**Distance to the site's neighbours and change in volume per atom in a set of point defects in crystals that contain tungsten**

Here we look at 19 point defects in crystals that contain tungsten. Their distance to the site's neighbours and change in volume per atom were calculated with r2SCAN, using VASP 6.6.1, and are given in the table.

```
crystal    crystal structure                      defect  mean distance to neighbours (Å)  change in volume (%)
Ru6WMo                 P-6m2                    5.56% Ag                           2.7572                 0.765
In6WO12                  R-3                     8.33% N                           2.2550                 1.386
WMo                CsCl type                      25% Pb                           2.7844                 5.030
TiRu5W4               P4/mmm                      25% Ta                           2.8171                 1.265
WMoSi4                    P2                     8.33% P                           2.6153                 0.223
TaWMo2                  P2/m                    12.5% Ti                           2.7761                -0.028
W2MoSi6                 C222  Ta-doped, cell of 36 atoms                           2.6325                 0.625
WMoO6                 P4/nmm   V-doped, cell of 32 atoms                           1.8333                -0.721
NbWMo                   P3m1                    11.1% Ag                           2.8114                 0.426
W2C                    P-31m                    5.56% Ti                           2.1147                -0.103
TiTa2WSi4               Pmm2  Sc-doped, cell of 32 atoms                           2.8344                 0.332
VWN2                    Imm2  Nb-doped, cell of 32 atoms                           2.1787                 1.516
Ir3WO8                   R-3                     12.5% N                           1.9095                 0.126
NbAl10W                 P312  Hg-doped, cell of 48 atoms                           2.8714                 1.193
K2WO4                   C2/m  Ta-doped, cell of 28 atoms                           1.8628                 1.078
Ta3WMo2                 Amm2                      25% Ag                           2.9791                 0.748
W2Mo3N5                P-6m2                       20% P                           2.4380                 7.276
ReWO6                  Fm-3m  Nb-doped, cell of 32 atoms                           1.9532                 0.872
WO3                ReO3 type                     16.7% N                           1.9531                 2.253
```

The change in volume per atom ranges from -0.721 % for V-doped WMoO6 up to 7.276 % for W2Mo3N5 with 20% P. For these crystals, the distance to the site's neighbours does not follow the change in volume per atom in any obvious way.